Calculated mean nearest-neighbour distance and density: crystals that contain silicon

The table lists mean nearest-neighbour distance and density for 9 crystals that contain silicon, calculated with WC in SIESTA 5.4.2. Mean atomic masses are taken from the formulas, not from the calculations.

| crystal | mean nearest-neighbour distance (Å) | mean atomic mass (u) | density (g/cm³) |
|---|---|---|---|
| Si3Ge (P3m1) | 2.38 | 39.2 | 3.100 |
| Si2Ge2SnC (P3m1) | 2.23 | 55.4 | 4.645 |
| TiNbV2Si4 (Pmm2) | 2.56 | 44.4 | 5.216 |
| MoSi2C3 (P3m1) | 1.92 | 31.4 | 4.622 |
| SiC (R3m) | 1.90 | 20.0 | 3.172 |
| Zr3Hf5Si8 (Pm) | 2.58 | 86.9 | 8.477 |
| Si7GeSn4 (Cm) | 2.47 | 62.0 | 4.100 |
| ZrHfCo4SiGe3 (Amm2) | 2.38 | 75.1 | 8.885 |
| BaSi2 (P4_332) | 2.75 | 64.5 | 4.277 |

The mean nearest-neighbour distance of BaSi2, 2.75 Å, is the largest in the table. That of SiC, 1.90 Å, is the smallest. Mean nearest-neighbour distance and mean atomic mass tend to rise together: where mean nearest-neighbour distance is larger, mean atomic mass is mostly higher. One exception: TiNbV2Si4, with mean nearest-neighbour distance 2.56 Å, has a mean atomic mass of 44.4 u, while ZrHfCo4SiGe3, with mean nearest-neighbour distance 2.38 Å, has 75.1 u. So TiNbV2Si4 has the larger mean nearest-neighbour distance but its mean atomic mass is lower. Although TiNbV2Si4 and Zr3Hf5Si8 are nearly equal in mean nearest-neighbour distance, at 2.56 Å and 2.58 Å, their mean atomic mass differs clearly, at 44.4 u and 86.9 u.